### Calculated longitudinal speed of sound and mean nearest-neighbour distance for crystals that contain germanium

We ran MACE-MPA-0 calculations in MACE for 7 crystals that contain germanium, and the table shows the resulting longitudinal speed of sound and mean nearest-neighbour distance.

```
crystal,longitudinal speed of sound (km/s),mean nearest-neighbour distance (Å)
TiSi2Ge4SnO16 (Pmm2),8.4,1.85
HfSi4GeN8 (Pm),7.7,1.77
ZrCoGe2 (P4/nmm),5.6,2.57
Ge7TeSe6 (C2/m),4.3,2.83
Fe8Si7Ge (R3),7.1,2.28
SiGe2SnO8 (Imm2),8.0,1.87
PdGeAs (half-Heusler),3.6,2.64
```

On the whole, mean nearest-neighbour distance and longitudinal speed of sound move in opposite directions here: a larger mean nearest-neighbour distance usually comes with a lower longitudinal speed of sound. The trend does not hold for TiSi2Ge4SnO16 and HfSi4GeN8. TiSi2Ge4SnO16 has a larger mean nearest-neighbour distance than HfSi4GeN8 (1.85 Å and 1.77 Å). Its longitudinal speed of sound of 8.4 km/s is still higher than the 7.7 km/s of HfSi4GeN8. The mean longitudinal speed of sound is 7.8 km/s for the 4 crystals that contain silicon and 4.5 km/s for all the others.

These calculations cover properties, not whether a crystal can be made, and some of the crystals listed are purely hypothetical.